### Elastic constant C33 and maximum zone-centre phonon frequency without LO shift of crystals of space group I-4m2

We calculated the elastic constant C33 and maximum zone-centre phonon frequency without LO shift of 12 crystals of space group I-4m2. The method was r2SCAN. The calculations ran in the unnamed code.

```
crystal     C33 (GPa)  max. phonon at Γ, no LO shift (cm⁻¹)
Cd2HgSe2S       63.80                                251.18
MgHg4S5         67.74                                343.83
In2CuAsSe2      77.53                                221.19
BeCd2Se2S       94.40                                485.68
CaCoNiSn2      120.53                                240.52
CaCoNiGe2      151.14                                271.53
ZrZnAgC2       158.64                                625.04
CaCoNiSi2      181.42                                376.16
Si2Ge3C        185.36                                551.06
ZrGeO4         271.42                                729.07
TiSi2C3        343.60                                839.39
Zr2HfNbN4      599.63                                523.62
```

No crystal in the table has an elastic constant C33 above that of Zr2HfNbN4, which is 599.63 GPa. No crystal has one below that of Cd2HgSe2S, which is 63.80 GPa. Crystals with a higher maximum zone-centre phonon frequency without LO shift mostly have a higher elastic constant C33 as well. The tendency does not hold for MgHg4S5 and CaCoNiSn2. The maximum zone-centre phonon frequency without LO shift of MgHg4S5 is 343.83 cm⁻¹, that of CaCoNiSn2 is 240.52 cm⁻¹. The elastic constant C33 of MgHg4S5 is 67.74 GPa, that of CaCoNiSn2 is 120.53 GPa, so it is lower for MgHg4S5. The series CaCoNiSi2 181.42 GPa, CaCoNiGe2 151.14 GPa, CaCoNiSn2 120.53 GPa replaces one element by the next one down the group. Each step lowers the elastic constant C33. 3 crystals in the table contain zirconium. Their mean elastic constant C33 is 343.23 GPa. The mean for the others is 142.84 GPa.